Computed mean nearest-neighbour distance, maximum atomic spin moment and formation energy in crystals of space group P4/mmm that contain oxygen

For 7 crystals of space group P4/mmm that contain oxygen, we collect here the mean nearest-neighbour distance, maximum atomic spin moment and formation energy as obtained from r2SCAN calculations carried out in the unnamed plane-wave code. These results do not establish that each crystal can actually be made. Some of the structures considered exist only on paper.

| crystal | mean nearest-neighbour distance (Å) | max. spin moment of an atom (μB) | formation energy (eV/atom) |
|---|---|---|---|
| SrYFe2O5 | 2.10 | 3.66 | -2.513 |
| Sr3Zr2RuO9 | 2.19 | 1.21 | -3.027 |
| BiVO4 | 2.15 | 1.25 | -1.559 |
| Ba3TaRu2O9 | 2.16 | 0.92 | -2.480 |
| Fe2SnPbO6 | 2.08 | 3.17 | -1.262 |
| BaCaMn2O6 | 2.06 | 2.48 | -2.494 |
| Ba2NbRuO6 | 2.16 | 0.71 | -2.658 |

In most cases, a crystal with a larger maximum atomic spin moment than another has a smaller mean nearest-neighbour distance. Not every pair follows this pattern. Although SrYFe2O5 has a larger maximum atomic spin moment than BaCaMn2O6, 3.66 μB versus 2.48 μB, its mean nearest-neighbour distance of 2.10 Å is larger than that of BaCaMn2O6, which is 2.06 Å. The 3 crystals that contain ruthenium have a mean maximum atomic spin moment of 0.95 μB, compared with 2.64 μB for the rest.